18 crystals with the wurtzite structure, Poisson's ratio, lattice parameter a and band gap. All values calculated with r2SCAN in VASP.

| crystal | Poisson's ratio | a (Å) | band gap (eV) |
|---|---|---|---|
| CdTe | 0.3491 | 4.632 | 1.2 |
| HgSe | 0.3773 | 4.378 | 0.0 |
| GeSn | 0.2417 | 4.318 | 0.0 |
| AcN | 0.3955 | 4.291 | 0.3 |
| SiSn | 0.2268 | 4.237 | 0.4 |
| MgSe | 0.3437 | 4.216 | 3.3 |
| HgS | 0.3838 | 4.201 | 0.0 |
| BeTe | 0.2129 | 3.989 | 2.6 |
| SiGe | 0.2042 | 3.910 | 0.7 |
| CdO | 0.4292 | 3.665 | 0.2 |
| BeSe | 0.2178 | 3.643 | 3.7 |
| PtSi | 0.4537 | 3.611 | 0.0 |
| PaN | 0.3614 | 3.606 | 0.0 |
| PdS | 0.4622 | 3.577 | 0.0 |
| MgO | 0.3307 | 3.285 | 4.2 |
| CuO | 0.4355 | 3.099 | 0.0 |
| SiC | 0.1575 | 3.074 | 2.7 |
| WN | 0.4092 | 2.893 | 0.0 |

The highest Poisson's ratio belongs to PdS, at 0.4622. The lowest belongs to SiC, at 0.1575. In most cases, the higher the Poisson's ratio, the smaller the band gap. AcN and GeSn depart from this. The Poisson's ratio of AcN is higher (0.3955 against 0.2417), but its band gap is larger (0.3 eV against 0.0 eV). Likewise, MgO has a higher Poisson's ratio than SiGe (0.3307 against 0.2042) and still a larger band gap (4.2 eV against 0.7 eV). CdTe and MgSe have nearly the same Poisson's ratio (0.3491 and 0.3437) but clearly different band gaps (1.2 eV and 3.3 eV). The 4 crystals that contain silicon have a mean Poisson's ratio of 0.2606, the others one of 0.3536.